### The band gap and volume per atom of crystals that contain magnesium, as calculated

For 17 crystals that contain magnesium, I calculated the band gap and volume per atom with r2SCAN in VASP 6.6.1, and the results are in the table below. Unlike the other columns, the mean atomic mass is simply worked out from the formula.

```
crystal             band gap (eV)  volume per atom (Å³)  mean atomic mass (u)
MgO (P4_2/mnm)               4.17                 12.29                    20
LaMgScO4 (Aem2)              3.96                 12.61                    39
MgCd2S3 (P6_3mc)             2.13                 24.50                    58
MgZn3O4 (Cmmm)               1.98                  9.66                    36
MgAg2HgAs2S6 (P1)            1.78                 22.23                    65
Mg2SiSnAs4 (I-4)             1.55                 25.45                    62
MgZnCd3Te5 (Cm)              1.55                 33.50                   106
MgCd7Se8 (P3m1)              1.22                 28.59                    90
MgZn2S3 (P-3m1)              1.09                 16.68                    42
Mg6Zn2Te7Se (Imm2)           1.00                 25.84                    78
MgZn3Cd2O6 (P1)              0.96                 13.27                    45
MgCd2Se2S (P3m1)             0.72                 21.26                    73
CaMg2AsN (P4/mmm)            0.40                 17.08                    36
Mg2ZnCdTeSO2 (Pm)            0.20                 18.91                    52
MgAlPt2 (P2_1)               0.00                 15.22                   110
Li2MgIn (Heusler)            0.00                 18.31                    38
MgIn (CsCl type)             0.00                 22.80                    70
```

The largest volume per atom belongs to MgZnCd3Te5 (33.50 Å³), while MgZn3O4 has the smallest (9.66 Å³). Crystals with a larger volume per atom mostly have a higher mean atomic mass as well, though not in every case.

MgCd2S3 doesn't follow this. Its volume per atom is larger than that of MgAlPt2 (24.50 Å³ against 15.22 Å³), yet its mean atomic mass, 58 u, is lower than the 110 u of MgAlPt2. A mean volume per atom of 13.35 Å³ holds for the 5 crystals that contain oxygen, compared with 22.62 Å³ for the others.